**Crystals with the Heusler structure compared by lattice parameter a and density**

We calculated the lattice parameter a and density of 18 crystals with the Heusler structure with PBEsol, using SIESTA, and collect the values below. Mean atomic masses are taken from the formulas and do not depend on the calculations.

```
crystal,a (Å),density (g/cm³),mean atomic mass (u)
MnGaNi2,5.726,8.6,60.51
TiAlNi2,5.838,6.4,48.06
TiZn2Ni,5.901,7.7,59.33
LiNi2Sn,5.953,7.7,60.76
LiAl2Rh,6.000,5.0,40.95
TiZn2Pd,6.060,8.5,71.26
TiZn2Pt,6.074,11.1,93.43
GaPt2Re,6.224,17.8,161.52
TaAgRu2,6.241,13.4,122.74
MgAlAg2,6.450,6.6,66.76
ScAlAu2,6.519,11.2,116.47
ScAlAg2,6.524,6.9,71.92
Mg2AgAu,6.539,8.4,88.36
LiAg2Sn,6.571,8.0,85.35
YInPd2,6.704,9.2,104.14
LaTiPt2,6.789,12.2,144.23
LaMgAg2,7.124,7.0,94.74
NaTl2Bi,7.773,9.1,160.18
```

At the top of the lattice parameter a range stands NaTl2Bi with 7.773 Å. At the bottom stands MnGaNi2 with 5.726 Å. In most pairs of crystals, the one with the larger lattice parameter a also has the higher mean atomic mass. An exception appears between LiAg2Sn (lattice parameter a 6.571 Å, mean atomic mass 85.35 u) and GaPt2Re (lattice parameter a 6.224 Å, mean atomic mass 161.52 u). The lattice parameter a is larger for LiAg2Sn, but its mean atomic mass is lower. The comparison of Mg2AgAu with TaAgRu2 gives one more exception. With 6.539 Å, the lattice parameter a of Mg2AgAu is larger than the 6.241 Å of TaAgRu2, but the mean atomic mass of Mg2AgAu is lower, 88.36 u against 122.74 u. With lattice parameters a of 6.450 Å and 6.519 Å, MgAlAg2 and ScAlAu2 are close in lattice parameter a. Their mean atomic masses differ clearly, at 66.76 u and 116.47 u. Along TiZn2Ni 5.901 Å, TiZn2Pd 6.060 Å, TiZn2Pt 6.074 Å, where a single element moves down its group, the lattice parameter a rises steadily. The 4 crystals that contain nickel have a mean lattice parameter a of 5.854 Å, the others one of 6.542 Å.